### Crystals that contain antimony: densities

We ran PBEsol calculations in VASP on 13 crystals that contain antimony, and what you see in the table are the resulting densities. The mean atomic mass column is just worked out from the formula of each crystal.

| crystal | mean atomic mass (u) | density (g/cm³) |
|---|---|---|
| AuSb4 (Ccce) | 137 | 8.7 |
| CdSb (P4/mmm) | 117 | 7.2 |
| Li2PbBiSb (P4mm) | 110 | 6.6 |
| Sb3As (R-3m) | 110 | 6.6 |
| MgCdPb2Sb4 (I-4) | 130 | 6.0 |
| In4Sb2AsP (Pc) | 101 | 5.5 |
| AlGa10InSb8As4 (P1) | 88 | 5.4 |
| AlInBSb3 (Cm) | 86 | 5.4 |
| CaAlCuSb2 (P3m1) | 75 | 4.9 |
| Al3In2Sb5 (R3m) | 92 | 4.9 |
| Fe2SbO5 (I4_1/amd) | 39 | 4.9 |
| ScSnSbS4 (I-4m2) | 59 | 4.3 |
| Cs2LiSbBr6 (P4/mmm) | 87 | 4.2 |

A crystal with a higher density here usually also has a higher mean atomic mass, though it isn't a strict rule. Not every crystal fits, though. Fe2SbO5 has a density of 4.9 g/cm³ against 4.2 g/cm³ for Cs2LiSbBr6, but its mean atomic mass, at 39 u, is lower than the 87 u of Cs2LiSbBr6.

For Cs2LiSbBr6, the atoms are heavier than for Fe2SbO5, yet the density is lower. Since density is mean atomic mass over volume per atom, the larger volume per atom of Cs2LiSbBr6 (34.37 Å³ compared with 13.38 Å³) accounts for this. Another case of the same kind is AlInBSb3 next to Al3In2Sb5. Here AlInBSb3 sits at 5.4 g/cm³ in density and Al3In2Sb5 at 4.9 g/cm³, so AlInBSb3 is the one whose density is higher. Even so, AlInBSb3 has a mean atomic mass of 86 u, which is lower than the 92 u of Al3In2Sb5. The density of Al3In2Sb5 is lower than that of AlInBSb3, even with heavier atoms. That comes down entirely to space: the volume per atom is 31.35 Å³ for Al3In2Sb5 and 26.53 Å³ for AlInBSb3. Among these crystals, AuSb4 has the highest density, 8.7 g/cm³, while Cs2LiSbBr6 has the lowest, 4.2 g/cm³.